# Films that contain magnesium: mean nearest-neighbour distance, density of states near the Fermi level, band gap and work function

Listed are 7 films that contain magnesium together with their mean nearest-neighbour distance, density of states near the Fermi level, band gap and work function. The values were calculated in SIESTA with AM05.

| crystal | crystal structure | film | mean nearest-neighbour distance (Å) | DOS within 0.2 eV of the Fermi level (states/eV per atom) | band gap (eV) | work function (eV) |
|---|---|---|---|---|---|---|
| CaMg(11-20) | R-3m | 7.4 Å | 3.32 | 1.0 | 0.000 | 1.70 |
| La2MgCd(110) | – | 11 Å, Mg at the surface | 3.29 | 1.1 | 0.000 | 2.16 |
| Mg3Zn5Al2(100) | – | 8 Å, Al at the surface | 2.69 | 0.4 | 0.000 | 4.07 |
| Li2Mg(0001) | – | 15 Å, Mg at the surface | 3.05 | 0.5 | 0.000 | 3.35 |
| MgZn(100) | – | 8 Å, Mg at the surface | 2.74 | 0.4 | 0.000 | 2.94 |
| Mg3Zn5In2(100) | – | 8 Å, In at the surface | 2.75 | 0.3 | 0.000 | 3.84 |
| Mg3Zn5Cd2(100) | – | 8 Å, Cd at the surface | 2.73 | 0.4 | 0.000 | 3.71 |

Taken as a whole, the data suggest that a larger mean nearest-neighbour distance is usually accompanied by a smaller work function. An exception is Li2Mg(0001) compared with MgZn(100): its mean nearest-neighbour distance is larger, 3.05 Å against 2.74 Å, yet its work function, 3.35 eV, is larger than the 2.94 eV of MgZn(100). At the upper end of the mean nearest-neighbour distance values stands CaMg(11-20), with 3.32 Å. At the lower end stands Mg3Zn5Al2(100), with 2.69 Å.